Data on point defects in crystals that contain oxygen: density of states near the Fermi level and substitution energy

Calculations with r2SCAN in VASP provided the density of states near the Fermi level and substitution energy for the 7 point defects in crystals that contain oxygen in the following table.

```
crystal       crystal structure                      defect  DOS within 0.4 eV of the Fermi level (states/eV per atom)  substitution energy (eV)
VO2                    P4_2/mnm  Ti-doped, cell of 24 atoms                                                       0.40                     -1.89
BaNb4O6                  P4/mmm  Sr-doped, cell of 44 atoms                                                       0.23                      0.30
TiNbIr2O8                  Cmmm   N-doped, cell of 24 atoms                                                       0.23                      2.67
RuO2                   P4_2/mnm  Si-doped, cell of 24 atoms                                                       0.63                      5.24
CdO                   rock salt  Ga-doped, cell of 32 atoms                                                       0.04                     -1.03
Sr2Ti2Sb2OF2             I4/mmm  Sn-doped, cell of 36 atoms                                                       0.33                      1.03
IrO2                       Pa-3  Ga-doped, cell of 24 atoms                                                       0.57                     -2.22
```

The substitution energy and the density of states near the Fermi level show no clear relation in this table. Of all entries, Si-doped RuO2 has the highest substitution energy (5.24 eV) and Ga-doped IrO2 the lowest (-2.22 eV).

Defect energies refer to neutral defects, with atoms exchanged with the pure elements.